The defect formation energy, outward shift of the neighbours, density of states near the Fermi level and maximum shift of a host atom given here for 7 point defects in crystals that contain palladium are computed values. They come from PBE+D3(BJ) calculations carried out with VASP 6.6.1.

| crystal | crystal structure | defect | defect formation energy (eV) | mean outward shift of neighbours (Å) | DOS within 0.4 eV of the Fermi level (states/eV per atom) | max. shift of a host atom (Å) |
|---|---|---|---|---|---|---|
| TaNbPdS6 | Cm | S vacancy (site 1 of 6), cell of 26 atoms | 2.75 | 0.098 | 0.28 | 0.196 |
| PdAs2 | I4/mmm | As vacancy, cell of 26 atoms | -0.01 | -0.077 | 0.37 | 0.157 |
| AlPd4RuI2 | I4/mmm | I vacancy, cell of 31 atoms | 2.20 | -0.030 | 0.75 | 0.043 |
| PdPtTe2S2 | Pm | S-on-Te antisite (9-fold site), cell of 24 atoms | 0.11 | 0.012 | 0.34 | 0.165 |
| Nb2PdS3O3 | Cm | O vacancy (site 2 of 3), cell of 26 atoms | 2.91 | -0.020 | 0.16 | 0.290 |
| Ta2PdS6 | C2/m | S vacancy (site 1 of 3), cell of 26 atoms | 2.10 | 0.139 | 0.25 | 0.264 |
| PdBi2 | I4/mmm | Bi-on-Pd antisite, cell of 27 atoms | 2.67 | 0.191 | 0.44 | 0.209 |

The density of states near the Fermi level of the I vacancy in AlPd4RuI2 is the highest in this set, at 0.75 states/eV per atom. At the other end, the O vacancy in Nb2PdS3O3 has a density of states near the Fermi level of 0.16 states/eV per atom. In this table, the density of states near the Fermi level mostly falls as the maximum shift of a host atom rises. A few crystals may depart from this.

The trend does not hold for the Bi-on-Pd antisite in PdBi2 and the S-on-Te antisite in PdPtTe2S2. The Bi-on-Pd antisite in PdBi2 has a larger maximum shift of a host atom than the S-on-Te antisite in PdPtTe2S2 (0.209 Å and 0.165 Å). Its density of states near the Fermi level of 0.44 states/eV per atom is still higher than the 0.34 states/eV per atom of the S-on-Te antisite in PdPtTe2S2. Averaged over the 4 crystals that contain sulfur, the density of states near the Fermi level is 0.26 states/eV per atom. Averaged over the rest, it is 0.52 states/eV per atom. Defect energies are given for neutral defects. The reference for exchanged atoms is the pure elements.